# Results for crystals of space group P-6m2 that contain nitrogen: densities of states near the Fermi level

Using VASP at the LDA level, we obtain the densities of states near the Fermi level of 13 crystals of space group P-6m2 that contain nitrogen, listed in the table. The crystal structures stem from an earlier relaxation with PBE. We compute the mean atomic mass from the formula rather than from the simulations.

| crystal | DOS within 0.2 eV of the Fermi level (states/eV per atom) | mean atomic mass (u) |
|---|---|---|
| HfWN2 | 0.413 | 98 |
| Ta2NbN3 | 0.063 | 83 |
| HfMoN2 | 0.446 | 76 |
| HfNb3C2N2 | 0.351 | 64 |
| Zr2NbN3 | 0.577 | 53 |
| ScV2IN2 | 0.777 | 50 |
| Nb3CrC2N2 | 0.600 | 48 |
| TiNb3C2N2 | 0.436 | 47 |
| Nb3SiC2N2 | 0.344 | 45 |
| ScV2BrN2 | 0.756 | 42 |
| ZrTiN2 | 0.290 | 42 |
| ScV2N2Cl | 0.747 | 35 |
| Sc2Mn2N3Cl3 | 0.228 | 35 |

The density of states near the Fermi level spans from 0.063 states/eV per atom for Ta2NbN3 to 0.777 states/eV per atom for ScV2IN2. We find no clear connection between the mean atomic mass and the density of states near the Fermi level here. Grouping the 3 crystals that contain vanadium gives a mean density of states near the Fermi level of 0.760 states/eV per atom. Outside this group the mean is 0.375 states/eV per atom.